### Table of mean nearest-neighbour distance, work function, surface energy and maximum atomic spin moment for films with (111) faces

For 6 films with (111) faces, the mean nearest-neighbour distance, work function, surface energy and maximum atomic spin moment were calculated with PBEsol using Quantum ESPRESSO. The results are given in the table.

```
crystal	crystal structure	film	mean nearest-neighbour distance (Å)	work function (eV)	surface energy (J/m²)	max. spin moment of an atom (μB)
CrAu3(111)	Cu3Au type	9.3 Å	2.823	5.05	1.14	3.756
MnNi3(111)	Cu3Au type	8.1 Å	2.446	4.95	2.41	3.415
Co(111)	fcc	10.0 Å	2.416	5.20	2.50	1.822
FeCo3(111)	Cu3Au type	4.0 Å	2.394	5.01	2.55	2.665
TiCo3(111)	Cu3Au type	6.1 Å	2.476	4.94	2.64	1.349
Fe(111)	bcc	12.1 Å	2.375	4.07	3.22	2.760
```

Crystals with a larger work function tend to have a lower surface energy, although not without exception. Compared with CrAu3(111), Co(111) has a larger work function (5.20 eV against 5.05 eV) and nevertheless a higher surface energy (2.50 J/m² against 1.14 J/m²). A similar work function does not imply a similar surface energy, as seen for CrAu3(111) (5.05 eV, 1.14 J/m²) and FeCo3(111) (5.01 eV, 2.55 J/m²).